Calculated volume per atom, elastic constant C11 and maximum zone-centre phonon frequency without LO shift of crystals of three elements

Below are the volume per atom, elastic constant C11 and maximum zone-centre phonon frequency without LO shift of 12 crystals of three elements. All values come from PET-MAD-S 1.6 calculations run in UPET.

| crystal | structure | volume per atom (Å³) | C11 (GPa) | max. phonon at Γ, no LO shift (cm⁻¹) |
|---|---|---|---|---|
| K6HgTe4 | P6_3mc | 40.2 | 29.56 | 144.9 |
| CuAgSn | R3m | 18.1 | 102.82 | 187.1 |
| CuAu2Sn3 | P-3m1 | 21.5 | 107.21 | 205.7 |
| CuPd2Sb | P-6m2 | 18.1 | 123.11 | 214.2 |
| Al3Ga3Cd2 | P-4m2 | 18.2 | 94.76 | 219.2 |
| TaW2Mo3 | P4/mmm | 16.2 | 352.49 | 237.6 |
| ScTiIr4 | F-43m | 16.2 | 342.07 | 291.1 |
| BeHgS2 | P4/mmm | 17.5 | 142.25 | 354.7 |
| Ca3PbF8 | P4/mmm | 14.4 | 123.83 | 424.2 |
| AlB4Sb5 | R3m | 20.0 | 159.97 | 589.3 |
| ZrGeO4 | I4_1/a | 10.5 | 407.64 | 785.2 |
| ZnSiO3 | R-3 | 8.9 | 448.17 | 791.4 |

On the whole, the elastic constant C11 goes up with the maximum zone-centre phonon frequency without LO shift: where the maximum zone-centre phonon frequency without LO shift is higher, the elastic constant C11 is mostly higher too. One exception is Ca3PbF8 compared with TaW2Mo3: Ca3PbF8 has the higher maximum zone-centre phonon frequency without LO shift of the two (424.2 cm⁻¹ against 237.6 cm⁻¹), yet its elastic constant C11 is lower (123.83 GPa against 352.49 GPa). Looking at the elastic constant C11, ZnSiO3 comes out on top with 448.17 GPa, and K6HgTe4 comes last with 29.56 GPa.